The table lists the surface energy, band gap, mean nearest-neighbour distance and work function of 9 films with (110) faces, calculated with WC in SIESTA 5.4.2.

```
crystal       crystal structure    film  surface energy (J/m²)  band gap (eV)  mean nearest-neighbour distance (Å)  work function (eV)
SrLi4N2(110)           I4_1/amd   6.7 Å                   1.58          0.000                                 2.01                 2.6
NiCu(110)                P4/mmm   7.0 Å                   2.50          0.000                                 2.42                 4.8
ZnNi(110)                P4/mmm  11.5 Å                   2.30          0.000                                 2.45                 4.4
LuS(110)              rock salt  11.3 Å                   1.27          0.000                                 2.62                 2.6
LiPd2Sb(110)            Heusler   9.0 Å                   0.96          0.000                                 2.66                 4.1
GaBi(110)           zinc blende  11.4 Å                   0.44          0.000                                 2.75                 3.9
InBi(110)           zinc blende  14.5 Å                   0.35          0.000                                 2.92                 4.0
GeSnTe2(110)             P4/mmm  15.3 Å                   0.28          0.000                                 2.95                 4.0
BaCa(110)             CsCl type  16.4 Å                   0.60          0.000                                 3.84                 1.1
```

The highest surface energy belongs to NiCu(110), at 2.50 J/m². The lowest surface energy belongs to GeSnTe2(110), at 0.28 J/m². Where the surface energy is higher, the mean nearest-neighbour distance is usually smaller. BaCa(110) has a higher surface energy than InBi(110) (0.60 J/m² against 0.35 J/m²). Its mean nearest-neighbour distance is nevertheless larger: 3.84 Å against 2.92 Å.